For 10 crystals that contain tin, we calculated the minimum direct gap and effective hole mass with revPBE, using GPAW, and the results are collected in the table below. The calculations start from structures that had already been relaxed with PBEsol. Unlike the other columns, the mean atomic mass comes from the formula rather than from the calculations.

```
crystal            minimum direct gap (eV)  mean atomic mass (u)  hole mass (mₑ)
TiSiSn2O8 (I-4m2)                     2.08                 36.78             4.1
SiSn3O8 (R-3)                         1.48                 42.68             2.3
Cd2GeSnO6 (R3)                        0.85                 51.22             2.1
SiSn3O8 (Immm)                        1.56                 42.68             1.4
Si4GeSnN8 (Pm)                        2.97                 29.70             1.2
Ba3SnS5 (I4/mcm)                      1.69                 76.78             0.8
TiSnPb2O6 (P4mm)                      2.12                 67.70             0.7
ZrSnPb2O6 (Pmm2)                      2.30                 72.03             0.7
TiSnPb2O6 (I4mm)                      2.68                 67.70             0.6
SiSnC2 (P3m1)                         2.43                 42.70             0.5
```

- Of all the entries, TiSiSn2O8 reaches the largest effective hole mass, 4.1 mₑ, whereas SiSnC2 shows the smallest, 0.5 mₑ.
- The minimum direct gap and the effective hole mass largely run against each other, so a larger minimum direct gap mostly comes with a smaller effective hole mass.
- Compare Si4GeSnN8 with TiSnPb2O6 (P4mm). The minimum direct gap is larger for Si4GeSnN8 (2.97 eV against 2.12 eV), but the effective hole mass of Si4GeSnN8 is larger (1.2 mₑ against 0.7 mₑ).
- TiSiSn2O8 and Cd2GeSnO6 likewise do not follow the pattern: with a minimum direct gap of 2.08 eV, TiSiSn2O8 lies above Cd2GeSnO6 at 0.85 eV, but the effective hole mass of TiSiSn2O8, 4.1 mₑ, is larger than the 2.1 mₑ found for Cd2GeSnO6.